Change in volume per atom and distance to the site's neighbours of point defects in crystals that contain palladium

Here we compare 13 point defects in crystals that contain palladium by their change in volume per atom and distance to the site's neighbours. All values come from calculations with SevenNet-l3i5 in SevenNet.

```json
[
  {"crystal": "ZnPd6Pb", "crystal structure": "P4/mmm", "defect": "Al-doped, cell of 32 atoms", "change in volume (%)": -1.94, "mean distance to neighbours (Å)": 2.767},
  {"crystal": "MnCoPd3Pt3", "crystal structure": "P-4m2", "defect": "16.7% Cu", "change in volume (%)": -1.41, "mean distance to neighbours (Å)": 2.722},
  {"crystal": "PdBi2", "crystal structure": "C2/m", "defect": "6.25% Sn", "change in volume (%)": -0.75, "mean distance to neighbours (Å)": 2.856},
  {"crystal": "Fe3NiPdPt", "crystal structure": "Amm2", "defect": "Co-doped, cell of 36 atoms", "change in volume (%)": -0.72, "mean distance to neighbours (Å)": 2.642},
  {"crystal": "Cs4PdPtC4", "crystal structure": "P-3m1", "defect": "Cu-doped, cell of 40 atoms", "change in volume (%)": -0.60, "mean distance to neighbours (Å)": 1.919},
  {"crystal": "LiGa2Pd", "crystal structure": "Heusler", "defect": "Cu-doped, cell of 32 atoms", "change in volume (%)": -0.25, "mean distance to neighbours (Å)": 2.669},
  {"crystal": "NiCuPd4Sn2", "crystal structure": "Pmmm", "defect": "12.5% Pt", "change in volume (%)": -0.02, "mean distance to neighbours (Å)": 2.800},
  {"crystal": "CePd2Si2", "crystal structure": "I4/mmm", "defect": "Al-doped, −1.6% biaxial strain in the (001) plane, cell of 25 atoms", "change in volume (%)": 0.64, "mean distance to neighbours (Å)": 2.503},
  {"crystal": "In2Au3Pd6Bi", "crystal structure": "I4/mmm", "defect": "Cd-doped, cell of 24 atoms", "change in volume (%)": 0.94, "mean distance to neighbours (Å)": 3.016},
  {"crystal": "MnFePdSi", "crystal structure": "F-43m", "defect": "25% Pt", "change in volume (%)": 1.02, "mean distance to neighbours (Å)": 2.522},
  {"crystal": "PdPtTe2", "crystal structure": "P2_1/m", "defect": "25% Ag", "change in volume (%)": 1.58, "mean distance to neighbours (Å)": 2.810},
  {"crystal": "GaCdPd10As2", "crystal structure": "Pmmm", "defect": "10% Ag", "change in volume (%)": 1.60, "mean distance to neighbours (Å)": 2.703},
  {"crystal": "Ba2Hg3Pd7O14", "crystal structure": "C2/m", "defect": "Sn-doped, cell of 26 atoms", "change in volume (%)": 2.15, "mean distance to neighbours (Å)": 2.041}
]
```

The distance to the site's neighbours ranges from 1.919 Å for Cu-doped Cs4PdPtC4 to 3.016 Å for Cd-doped In2Au3Pd6Bi. Knowing the distance to the site's neighbours of a crystal in this table tells us little about its change in volume per atom. Although the distance to the site's neighbours of MnCoPd3Pt3 with 16.7% Cu (2.722 Å) almost equals that of GaCdPd10As2 with 10% Ag (2.703 Å), their changes in volume per atom differ clearly: −1.41 % against 1.60 %.